Table of maximum zone-centre phonon frequency without LO shift, density, minimum optical phonon frequency and mean nearest-neighbour distance for crystals that contain strontium

This table lists maximum zone-centre phonon frequency without LO shift, density, minimum optical phonon frequency and mean nearest-neighbour distance for 8 crystals that contain strontium. All values were calculated with MACE-MPA-0 in MACE.

| crystal | structure | max. phonon at Γ, no LO shift (cm⁻¹) | density (g/cm³) | min. optical phonon at Γ (cm⁻¹) | mean nearest-neighbour distance (Å) |
|---|---|---|---|---|---|
| SrLi8MgB4O12 | P2/m | 1335 | 2.509 | 81.6 | 1.6384 |
| Sr3Ga2O6 | I4/mmm | 607 | 5.330 | 80.2 | 2.0972 |
| Sr2Zr2Ni3O8 | I4/mmm | 530 | 5.497 | -152.8 | 2.1056 |
| SrCaSn2O6 | Fm-3m | 799 | 5.602 | -215.0 | 2.2136 |
| Sr3HfTi2O9 | P4/mmm | 804 | 5.822 | -194.3 | 2.1425 |
| SrCaScIrO6 | F-43m | 796 | 5.912 | -175.9 | 2.1460 |
| BaSrTiSnO6 | F-43m | 742 | 6.050 | -65.7 | 2.1680 |
| SrYTaZnO6 | F-43m | 855 | 6.712 | -290.5 | 2.1503 |

The mean nearest-neighbour distances mostly follow the densities. A crystal with a higher density usually has a larger mean nearest-neighbour distance. Compare SrCaScIrO6 with SrCaSn2O6. The density of SrCaScIrO6, 5.912 g/cm³, is higher than the 5.602 g/cm³ of SrCaSn2O6. The mean nearest-neighbour distance of SrCaScIrO6, 2.1460 Å, is smaller than the 2.2136 Å of SrCaSn2O6. This goes against the tendency. The density ranges from 2.509 g/cm³ for SrLi8MgB4O12 to 6.712 g/cm³ for SrYTaZnO6. A negative value in the phonon table stands for an imaginary frequency. An imaginary frequency means the structure is not stable in this form. Not every crystal listed here is known to be synthesizable. Some are hypothetical.